**Band gap, electron affinity and ionisation energy of films with (001) faces**

The table lists the band gap, electron affinity and ionisation energy of 7 films with (001) faces, calculated with vdW-DF-C09 in SIESTA.

| crystal | crystal structure | film | band gap (eV) | electron affinity (eV) | ionisation energy (eV) |
|---|---|---|---|---|---|
| CsCl(001) | rock salt | 13.8 Å | 5.044 | 0.47 | 5.51 |
| Cs2RbBr3(001) | – | 10 Å, Cs at the surface | 4.773 | 0.37 | 5.14 |
| RbBr(001) | – | 10 Å, Rb at the surface | 4.630 | 0.90 | 5.53 |
| NaClO3(001) | P2_1/m | 12.4 Å | 4.598 | 2.00 | 6.60 |
| RbK2Br3(001) | – | 10 Å, K at the surface | 4.496 | 1.20 | 5.69 |
| RbAg2Br3(001) | – | 10 Å, Ag at the surface | 1.426 | 5.11 | 6.54 |
| LiBeAs(001) | P4/nmm | 12.1 Å | 1.272 | 1.86 | 3.14 |

The largest band gap in the table belongs to CsCl(001), at 5.044 eV, and the smallest to LiBeAs(001), at 1.272 eV. A larger electron affinity is, as a rule, accompanied by a smaller band gap. CsCl(001) and Cs2RbBr3(001) go against this tendency. The electron affinity of CsCl(001) is larger (0.47 eV against 0.37 eV), yet its band gap is larger: 5.044 eV against 4.773 eV.